**Results: electron affinity and band gap of films that contain indium**

The table below lists the electron affinity and band gap of 12 films that contain indium, as calculated with r2SCAN in VASP. All structures were relaxed beforehand with PBEsol, and these geometries were kept for the present calculations.

\begin{tabular}{lrrrr}
\hline
crystal & crystal structure & film & electron affinity (eV) & band gap (eV) \\
\hline
YScIn2N4(11-20) & – & 7 Å, Y at the surface & 2.77 & 1.5 \\
Al3InN4(010) & Cm & 8.0 Å & 3.58 & 2.0 \\
Al2In3Sb4As(11-20) & R3m & 4.4 Å & 3.66 & 1.6 \\
In5As2P3(100) & I-4m2 & 8.4 Å & 3.88 & 1.4 \\
In2SbN(11-20) & R3m & 3.9 Å & 3.92 & 1.2 \\
InAlN2(010) & Pmc2\_1 & 17.3 Å & 3.93 & 1.4 \\
AlIn2P3(11-20) & P3m1 & 8.1 Å & 3.98 & 1.7 \\
AlIn2Sb2As(010) & Imm2 & 19.9 Å & 4.04 & 0.8 \\
InAs(110) & – & 13 Å, As at the surface & 4.18 & 0.9 \\
Al4InAs2P3(100) & Imm2 & 8.0 Å & 4.20 & 1.4 \\
In2SbP(110) & – & 9 Å, P at the surface & 4.28 & 0.8 \\
InN(10-10) & – & 12 Å, In at the surface & 4.90 & 0.4 \\
\hline
\end{tabular}

Of the crystals listed, InN(10-10) has the largest electron affinity, 4.90 eV, and YScIn2N4(11-20) has the smallest electron affinity, 2.77 eV. The band gaps roughly run against the electron affinities, with the smaller band gaps found mostly among the crystals of larger electron affinity. A counterexample is AlIn2P3(11-20), whose electron affinity (3.98 eV) is larger than that of In5As2P3(100) (3.88 eV) but whose band gap (1.7 eV) is larger than the value for In5As2P3(100) (1.4 eV). Similarly, the results for Al4InAs2P3(100) and In2SbN(11-20) do not fit the tendency. With 4.20 eV and 3.92 eV, respectively, the electron affinity is larger for Al4InAs2P3(100), but the band gap of Al4InAs2P3(100), 1.4 eV, is larger than that of In2SbN(11-20), 1.2 eV.